**Calculated formation energy and mean nearest-neighbour distance of crystals that contain tantalum**

The table below lists the formation energy and mean nearest-neighbour distance of 9 crystals that contain tantalum, all calculated with PBEsol in Quantum ESPRESSO 7.5.

\begin{tabular}{lrrr}
\hline
crystal & structure & formation energy (eV/atom) & mean nearest-neighbour distance (Å) \\
\hline
TaNb3S8 & P2/m & -0.98 & 2.419 \\
TaNb4N5 & R-3m & -1.18 & 2.182 \\
TaNbCrN3 & Imm2 & -0.97 & 2.101 \\
ScTaAl2 & Pmn2\_1 & -0.16 & 2.632 \\
Ta3Cu4 & I4/mmm & 0.07 & 2.582 \\
Ta3Nb & P2/m & 0.00 & 2.827 \\
Ta3Be2 & P4/mbm & -0.16 & 2.357 \\
Ta3VO10 & Amm2 & -2.66 & 1.821 \\
Sr2TaGaO6 & Fm-3m & -2.87 & 2.132 \\
\hline
\end{tabular}

Of all crystals in the table, Ta3Cu4 has the highest formation energy (0.07 eV/atom) and Sr2TaGaO6 the lowest formation energy (-2.87 eV/atom). On the whole, the formation energy and the mean nearest-neighbour distance go up together: a higher formation energy tends to come with a larger mean nearest-neighbour distance. TaNbCrN3 and TaNb4N5 do not follow this. The formation energy of TaNbCrN3 is higher (-0.97 eV/atom versus -1.18 eV/atom), but its mean nearest-neighbour distance of 2.101 Å is smaller than the 2.182 Å of TaNb4N5.